## Computed lattice parameter b and mean nearest-neighbour distance of crystals of space group Pmm2 that contain ruthenium

For this part of the report, 7 crystals of space group Pmm2 that contain ruthenium were calculated with PET-MAD-S 1.6 in UPET, and their lattice parameter b and mean nearest-neighbour distance are given in the table.

```
crystal      b (Å)  mean nearest-neighbour distance (Å)
Ir2RuW        4.37                                 2.70
CuRuWMo       4.36                                 2.68
IrRu3         4.31                                 2.66
Zn2PdRu       4.15                                 2.62
Al4NiCuRhRu   4.14                                 2.53
TaNbCo5Ru     3.67                                 2.56
TaRuP2        3.30                                 2.46
```

Crystals with a larger lattice parameter b tended to have a larger mean nearest-neighbour distance as well. Al4NiCuRhRu and TaNbCo5Ru went against this. With 4.14 Å, Al4NiCuRhRu had a larger lattice parameter b than TaNbCo5Ru, which had 3.67 Å. Even so, the mean nearest-neighbour distance of Al4NiCuRhRu, 2.53 Å, was smaller than that of TaNbCo5Ru, 2.56 Å. Ir2RuW came out with the largest mean nearest-neighbour distance, 2.70 Å, and TaRuP2 with the smallest mean nearest-neighbour distance, 2.46 Å.